Results for crystals of space group P-4m2: longitudinal speed of sound and Debye temperature

Below are calculated values for 17 crystals of space group P-4m2. The table gives the longitudinal speed of sound and Debye temperature, computed with PET-OMat-S in UPET 0.3.1.

| crystal | longitudinal speed of sound (km/s) | elastic Debye temperature (K) |
|---|---|---|
| InPtSn | 3.4 | 184 |
| SrPdPt | 3.7 | 234 |
| Gd2O3 | 4.7 | 318 |
| MgCdS2 | 4.8 | 269 |
| SiGe3 | 5.4 | 380 |
| MnFeCo3Ni3 | 5.7 | 456 |
| Co2Ni3Ru3 | 5.8 | 455 |
| FeCo4Ni3 | 5.9 | 483 |
| Nb2Co3Ru3 | 6.0 | 440 |
| GeSn3O8 | 6.1 | 419 |
| TiV3Mn8 | 6.2 | 416 |
| Sc2Fe3Ru3C2 | 6.2 | 509 |
| Si2GeC | 6.9 | 494 |
| ScGa5N6 | 7.0 | 558 |
| Li12WMoN8 | 7.0 | 683 |
| Si3Ge | 7.1 | 513 |
| AlInB2N4 | 9.0 | 822 |

As a tendency, the Debye temperature is higher in crystals whose longitudinal speed of sound is higher. Compare TiV3Mn8 with MnFeCo3Ni3. The longitudinal speed of sound is 6.2 km/s for TiV3Mn8 and 5.7 km/s for MnFeCo3Ni3. The Debye temperature is 416 K for TiV3Mn8 and 456 K for MnFeCo3Ni3, so it is lower for the crystal with the higher longitudinal speed of sound.

GeSn3O8 and Co2Ni3Ru3 form one more exception. The longitudinal speed of sound is higher for GeSn3O8 (6.1 km/s) than for Co2Ni3Ru3 (5.8 km/s). The Debye temperature, however, is lower for GeSn3O8. It is 419 K, compared with 455 K for Co2Ni3Ru3. The 3 crystals that contain nitrogen have a mean longitudinal speed of sound of 7.7 km/s. The others have a mean of 5.6 km/s.